Density of states near the Fermi level and defect formation energy across a set of point defects in crystals that contain sulfur

For 11 point defects in crystals that contain sulfur, we calculated the density of states near the Fermi level and defect formation energy with PBE+D3(BJ) in GPAW, and the results are listed in the table.

| crystal | crystal structure | defect | DOS within 0.4 eV of the Fermi level (states/eV per atom) | defect formation energy (eV) |
|---|---|---|---|---|
| NbWMo2S8 | Pmm2 | W interstitial, cell of 25 atoms | 0.22 | 0.918 |
| NbMo3S8 | P-6m2 | S vacancy (site 1 of 4), cell of 35 atoms | 0.24 | 3.353 |
| Pt2Se3S | Cm | S-on-Pt antisite (next to 2 S and 4 Se), cell of 36 atoms | 0.24 | 1.589 |
| TaWMo2S8 | Pmm2 | Ta interstitial, cell of 25 atoms | 0.26 | -0.287 |
| Nb2W2Se5S3 | P3m1 | Nb vacancy (next to 6 Se), cell of 35 atoms | 0.35 | 4.436 |
| Pt2TeSe2S | Pm | Se vacancy (site 1 of 2), cell of 23 atoms | 0.36 | 2.088 |
| TaWS4 | P-3m1 | W vacancy, cell of 35 atoms | 0.37 | 5.835 |
| TaWSe2S2 | P3m1 | Se-on-W antisite, cell of 24 atoms | 0.49 | 4.828 |
| TaMoTeS3 | P3m1 | S vacancy (site 3 of 3), cell of 23 atoms | 0.59 | 3.568 |
| TaNbSe2S2 | P-6m2 | Nb vacancy, cell of 23 atoms | 0.63 | 5.916 |
| NbWS4 | P-6m2 | W vacancy, cell of 23 atoms | 0.67 | 6.334 |

The density of states near the Fermi level runs from 0.22 states/eV per atom for the W interstitial in NbWMo2S8 up to 0.67 states/eV per atom for the W vacancy in NbWS4. A higher density of states near the Fermi level usually goes with a higher defect formation energy in this table. This is a tendency, and it has exceptions. The tendency does not hold everywhere. Take the S vacancy in TaMoTeS3 and the W vacancy in TaWS4: the S vacancy in TaMoTeS3 has the higher density of states near the Fermi level, 0.59 states/eV per atom against 0.37 states/eV per atom, but its defect formation energy of 3.568 eV is lower than the 5.835 eV of the W vacancy in TaWS4. For the defects, two conventions apply: they are neutral, and their energies are for exchange of atoms with the pure elements.